The table below lists the density of states near the Fermi level and work function of 7 films that contain carbon, all calculated with BLYP in SIESTA. We did not relax the structures again, since they had already been relaxed with PBEsol.

```
crystal         crystal structure   film  DOS within 0.2 eV of the Fermi level (states/eV per atom)  work function (eV)
HfTi2CN2(010)                Imm2  8.7 Å                                                      0.291               2.508
Nb6C5(110)                   C2/m  9.0 Å                                                      0.511               2.616
Ti4C3N(11-20)                R-3m  6.0 Å                                                      0.467               2.973
TiTaCN(11-20)                 R3m  7.7 Å                                                      0.444               3.003
ZrTaC2(010)                  C2/m  6.4 Å                                                      0.527               3.043
TaNbC2(11-20)               P-6m2  7.4 Å                                                      0.528               3.575
SnGeSiC(11-20)                R3m  9.3 Å                                                      0.254               4.086
```

The work function ranges from 2.508 eV for HfTi2CN2(010) to 4.086 eV for SnGeSiC(11-20). The density of states near the Fermi level does not follow the work function in any recognisable way in this set. If we take only the 3 crystals that contain titanium, we find a mean work function of 2.828 eV, compared with 3.330 eV for all others.